The table below lists the density, formation energy and mean nearest-neighbour distance of 7 crystals that contain selenium, calculated with SevenNet-0+D3(BJ) in SevenNet. The column for mean atomic mass needs no calculation, since it follows from the chemical formula.

| crystal | mean atomic mass (u) | density (g/cm³) | formation energy (eV/atom) | mean nearest-neighbour distance (Å) |
|---|---|---|---|---|
| Bi2Te2Se (Cm) | 150.43 | 7.8 | -0.297 | 3.02 |
| SnSe2 (CdI2 type) | 92.22 | 6.2 | -0.421 | 2.74 |
| GaInSe2 (P-6m2) | 85.62 | 5.2 | -0.525 | 2.56 |
| Mo2Se3S (C2/m) | 76.81 | 6.5 | -0.815 | 2.47 |
| GaSe (P-6m2) | 74.35 | 5.0 | -0.580 | 2.46 |
| Sc2ZnSe2S2 (Cmm2) | 53.91 | 3.5 | -1.310 | 2.42 |
| Al4TeSeS2 (R3m) | 47.33 | 3.3 | -0.636 | 2.43 |

The mean nearest-neighbour distance is largest for Bi2Te2Se and smallest for Sc2ZnSe2S2, with values of 3.02 Å and 2.42 Å. The mean nearest-neighbour distance and the mean atomic mass tend to rise together: a larger mean nearest-neighbour distance usually comes with a higher mean atomic mass. For Al4TeSeS2 (mean nearest-neighbour distance 2.43 Å, mean atomic mass 47.33 u) and Sc2ZnSe2S2 (mean nearest-neighbour distance 2.42 Å, mean atomic mass 53.91 u), the tendency fails: the larger mean nearest-neighbour distance belongs to Al4TeSeS2, yet its mean atomic mass is lower.